**Table of heat capacity at 300 K, Young's modulus and elastic constant C11 for crystals of space group P6_3/mmc**

Calculated heat capacity at 300 K, Young's modulus and elastic constant C11 of 17 crystals of space group P6_3/mmc (PET-OMAD-S, UPET).

```json
[
  {"crystal": "K3Sb", "isobaric heat capacity at 300 K (J/(K·mol of atoms))": 26, "Young's modulus (GPa)": 16.5, "C11 (GPa)": 24},
  {"crystal": "BaMg2", "isobaric heat capacity at 300 K (J/(K·mol of atoms))": 25, "Young's modulus (GPa)": 26.5, "C11 (GPa)": 34},
  {"crystal": "KZnAs", "isobaric heat capacity at 300 K (J/(K·mol of atoms))": 25, "Young's modulus (GPa)": 57.0, "C11 (GPa)": 101},
  {"crystal": "BaAgAs", "isobaric heat capacity at 300 K (J/(K·mol of atoms))": 25, "Young's modulus (GPa)": 73.3, "C11 (GPa)": 108},
  {"crystal": "BaAuAs", "isobaric heat capacity at 300 K (J/(K·mol of atoms))": 25, "Young's modulus (GPa)": 78.8, "C11 (GPa)": 121},
  {"crystal": "ScOs2", "isobaric heat capacity at 300 K (J/(K·mol of atoms))": 24, "Young's modulus (GPa)": 183.1, "C11 (GPa)": 343},
  {"crystal": "SrCuP", "isobaric heat capacity at 300 K (J/(K·mol of atoms))": 24, "Young's modulus (GPa)": 116.8, "C11 (GPa)": 158},
  {"crystal": "BaLiAs", "isobaric heat capacity at 300 K (J/(K·mol of atoms))": 24, "Young's modulus (GPa)": 62.9, "C11 (GPa)": 74},
  {"crystal": "Hf3Be", "isobaric heat capacity at 300 K (J/(K·mol of atoms))": 24, "Young's modulus (GPa)": 96.9, "C11 (GPa)": 143},
  {"crystal": "Li3Sb", "isobaric heat capacity at 300 K (J/(K·mol of atoms))": 23, "Young's modulus (GPa)": 54.6, "C11 (GPa)": 74},
  {"crystal": "KNbS2", "isobaric heat capacity at 300 K (J/(K·mol of atoms))": 23, "Young's modulus (GPa)": 102.5, "C11 (GPa)": 122},
  {"crystal": "InAgO2", "isobaric heat capacity at 300 K (J/(K·mol of atoms))": 21, "Young's modulus (GPa)": 83.6, "C11 (GPa)": 168},
  {"crystal": "GaAgO2", "isobaric heat capacity at 300 K (J/(K·mol of atoms))": 20, "Young's modulus (GPa)": 124.0, "C11 (GPa)": 233},
  {"crystal": "InCuO2", "isobaric heat capacity at 300 K (J/(K·mol of atoms))": 20, "Young's modulus (GPa)": 87.5, "C11 (GPa)": 176},
  {"crystal": "Si", "isobaric heat capacity at 300 K (J/(K·mol of atoms))": 20, "Young's modulus (GPa)": 125.1, "C11 (GPa)": 158},
  {"crystal": "LiO", "isobaric heat capacity at 300 K (J/(K·mol of atoms))": 19, "Young's modulus (GPa)": 132.0, "C11 (GPa)": 172},
  {"crystal": "AlAgO2", "isobaric heat capacity at 300 K (J/(K·mol of atoms))": 19, "Young's modulus (GPa)": 167.8, "C11 (GPa)": 296}
]
```

A higher elastic constant C11 tends to go with a higher Young's modulus, with some exceptions. The trend does not hold for InCuO2 and Si. InCuO2 has the higher elastic constant C11, 176 GPa against 158 GPa, but its Young's modulus is lower, 87.5 GPa against 125.1 GPa. ScOs2 has the highest Young's modulus (183.1 GPa), K3Sb the lowest Young's modulus (16.5 GPa).